## Mean nearest-neighbour distance and surface energy of films with (11-20) faces from calculation

The table below lists the mean nearest-neighbour distance and surface energy of 10 films with (11-20) faces, calculated at the r2SCAN+SOC level with the unnamed code.

```
crystal	crystal structure	film	mean nearest-neighbour distance (Å)	surface energy (J/m²)
V6Mo(11-20)	R-3	11.1 Å	2.4830	3.090
MoP(11-20)	WC type	8.1 Å	2.4100	2.615
Zr2S(11-20)	CdI2 type	7.0 Å	2.5341	1.750
Si6GeC(11-20)	R3m	7.4 Å	2.1621	1.360
SrAlGe(11-20)	P-6m2	8.6 Å	2.7609	0.880
BaPdAs(11-20)	P-6m2	10.8 Å	2.7497	0.857
BaAgP(11-20)	P6_3/mmc	4.4 Å	2.6967	0.745
AgPtBi2(11-20)	P-3m1	8.9 Å	2.7813	0.636
Ga4BSb2As3(11-20)	R3m	8.0 Å	2.3857	0.614
KYF4(11-20)	R-3m	10.1 Å	2.2611	0.511
```

Of all entries, V6Mo(11-20) shows the highest surface energy, 3.090 J/m², and KYF4(11-20) the lowest, 0.511 J/m². In this set of crystals, knowing the mean nearest-neighbour distance gives little indication of the surface energy. MoP(11-20) and Ga4BSb2As3(11-20) are almost equal in mean nearest-neighbour distance, at 2.4100 Å and 2.3857 Å, but their surface energies of 2.615 J/m² and 0.614 J/m² are clearly distinct.